**Calculated quasiparticle mass enhancement, maximum instantaneous d-shell moment and Sommerfeld coefficient of crystals of space group Cmcm**

I used w2dynamics with PBEsol+DMFT to calculate the quasiparticle mass enhancement, maximum instantaneous d-shell moment and Sommerfeld coefficient of 12 crystals of space group Cmcm, and the table lists the results. The crystal structures were relaxed beforehand with a different method, r2SCAN. The DMFT results are for the paramagnetic state at 600 K.

```
crystal   mass enhancement  max. instantaneous moment of a d shell (μB)  Sommerfeld coefficient γ (mJ/(K²·mol of atoms))
NiC                  1.396                                         1.04                                             1.60
NiB                  1.164                                         1.05                                             0.72
TiB                  1.139                                         1.57                                             1.34
HfTi2AlN             1.144                                         1.59                                             1.33
TiSi                 1.143                                         1.64                                             0.91
Ti3Ru                1.175                                         1.68                                             2.55
Ta3Mo                1.021                                         1.73                                             2.28
Nb3Mo                1.107                                         1.76                                             2.58
VSi2                 1.217                                         1.82                                             1.65
V3Mo                 1.301                                         1.93                                             3.87
VGa                  1.368                                         1.95                                             1.86
VCo2SiGe             2.612                                         2.50                                             5.98
```

- A larger maximum instantaneous d-shell moment usually goes together with a larger Sommerfeld coefficient in this table.
- The tendency does not hold for TiSi and NiC. The maximum instantaneous d-shell moment is 1.64 μB for TiSi and 1.04 μB for NiC, so it is larger for TiSi, whereas the Sommerfeld coefficient of TiSi (0.91 mJ/(K²·mol of atoms)) is smaller than that of NiC (1.60 mJ/(K²·mol of atoms)).
- Another case I found runs against the trend as well. For VSi2 the maximum instantaneous d-shell moment is 1.82 μB and for Ti3Ru it is 1.68 μB, so VSi2 has the larger maximum instantaneous d-shell moment. Even so, the Sommerfeld coefficient of VSi2, 1.65 mJ/(K²·mol of atoms), is smaller than that of Ti3Ru, 2.55 mJ/(K²·mol of atoms).
- The series V3Mo 1.93 μB, Nb3Mo 1.76 μB, Ta3Mo 1.73 μB differs in one element only, taken from successive rows of one group. Along it, the maximum instantaneous d-shell moment falls each time.
- Among these crystals, the maximum instantaneous d-shell moment reaches its maximum of 2.50 μB for VCo2SiGe and its minimum of 1.04 μB for NiC.
- Crystals that contain vanadium, of which there are 4, average 2.05 μB in maximum instantaneous d-shell moment, while the others average 1.51 μB.